## Shear modulus and band gap for a set of crystals that contain oxygen

The table below lists the shear modulus and band gap of 17 crystals that contain oxygen, calculated with PBE in the unnamed code. Not all of the crystals considered need be obtainable in practice. Calculations of this kind do not decide the matter, and some exist only on paper.

| crystal | structure | shear modulus (GPa) | band gap (eV) |
|---|---|---|---|
| SiO2 | P4_2/mnm | 199 | 5.0 |
| LaSc2AlO6 | R3 | 64 | 4.2 |
| ScGaO3 | R-3c | 68 | 3.1 |
| NbBiO4 | Pnna | 22 | 3.1 |
| TaNbO5 | Pmc2_1 | 22 | 2.7 |
| TaNb3O10 | Pm | 21 | 2.6 |
| Sr4NbAlO8 | C2/m | 71 | 2.4 |
| CsLiTa2O6 | Fm-3m | 116 | 2.1 |
| MgGeSn2O6 | R3 | 45 | 1.9 |
| BaSr2Ti3O9 | P-3m1 | 107 | 1.8 |
| SnCO4 | P2_1 | 35 | 1.6 |
| NiSbO3 | R3 | 55 | 0.9 |
| WO3 | P6/mmm | 114 | 0.7 |
| Zn2NiO3 | P-3m1 | 63 | 0.6 |
| MgCuO3 | R-3 | 63 | 0.0 |
| BaCaRu2O6 | Fm-3m | 78 | 0.0 |
| SrCaNb2O6 | P4/mmm | 74 | 0.0 |

Comparing the shear modulus with the band gap across the table reveals no clear pattern. For LaSc2AlO6 and Zn2NiO3 the shear modulus is 64 GPa and 63 GPa, nearly equal, whereas the band gap is clearly different, 4.2 eV and 0.6 eV.